**Volume per atom, c-axis product of resistivity and mean free path and Drude plasma energy, calculated for crystals that contain platinum**

This table holds calculated volume per atom, c-axis product of resistivity and mean free path and Drude plasma energy for 13 crystals that contain platinum. The method was PBEsol, and the program was Quantum ESPRESSO 7.5.

```
crystal,structure,volume per atom (Å³),c-axis product of resistivity and mean free path (×10⁻¹⁶ Ω m²),Drude plasma energy (eV)
Al3NiPt,P3m1,14.726,23.58,5.35
Al3PtRu2,P4/mmm,13.444,20.78,5.44
Al3CuPt,P3m1,15.294,19.30,5.40
PtRu3,P-6m2,13.741,11.84,6.80
AgPt,I4_1/amd,15.710,11.72,4.30
AuPt,P4/nmm,15.931,10.95,5.82
TiAlPt2,P4mm,15.405,10.95,3.30
Fe2NiPt,I4/mmm,12.129,8.62,6.01
AlCuPt,P3m1,13.761,7.65,7.00
NiPtRu2,P-6m2,13.142,7.51,5.88
PdPt,R-3m,14.734,4.50,7.66
PtRh,I4_1/amd,14.253,4.37,8.05
PdPt,P4/mmm,14.730,4.25,7.78
```

Al3NiPt has the largest c-axis product of resistivity and mean free path in the table, 23.58 ×10⁻¹⁶ Ω m². The smallest belongs to PdPt (P4/mmm), with 4.25 ×10⁻¹⁶ Ω m². Broadly, Drude plasma energy falls as c-axis product of resistivity and mean free path rises. An exception is Al3PtRu2. Its c-axis product of resistivity and mean free path, 20.78 ×10⁻¹⁶ Ω m², is larger than that of TiAlPt2, 10.95 ×10⁻¹⁶ Ω m², but its Drude plasma energy, 5.44 eV, is higher than the 3.30 eV of TiAlPt2. The tendency likewise fails for PtRu3 against AuPt: a larger c-axis product of resistivity and mean free path (11.84 ×10⁻¹⁶ Ω m² against 10.95 ×10⁻¹⁶ Ω m²) goes with a higher Drude plasma energy (6.80 eV against 5.82 eV). For PtRu3 and AgPt the c-axis products of resistivity and mean free path are nearly equal, 11.84 ×10⁻¹⁶ Ω m² and 11.72 ×10⁻¹⁶ Ω m², while the Drude plasma energies differ clearly, 6.80 eV and 4.30 eV.